# Crystals that contain tungsten: densities

We report the densities of 9 crystals that contain tungsten. The values were obtained from SevenNet-l3i5 calculations in SevenNet. The column for mean atomic mass is derived from the formula, not from the calculations.

```
crystal           density (g/cm³)  mean atomic mass (u)
Ta2NbWMo2 (Cmm2)            13.50                 138.4
HfTiW2Mo2 (Imm2)            12.18                 131.0
CoNi2W (F-43m)              12.42                  90.0
MnWMoB2 (Cmmm)              11.14                  71.3
Co3WSi4 (R3)                 8.12                  59.1
MnW3B8 (Pm)                 10.63                  57.7
NbWO5 (Amm2)                 5.89                  51.0
WMoO6 (P4mm)                 5.36                  47.0
WSi2C3 (P3m1)                6.80                  46.0
```

The density mostly increases with the mean atomic mass, so a higher mean atomic mass usually means a higher density. HfTiW2Mo2 and CoNi2W run against this tendency. HfTiW2Mo2 has the higher mean atomic mass of the two (131.0 u against 90.0 u), yet its density is lower (12.18 g/cm³ against 12.42 g/cm³).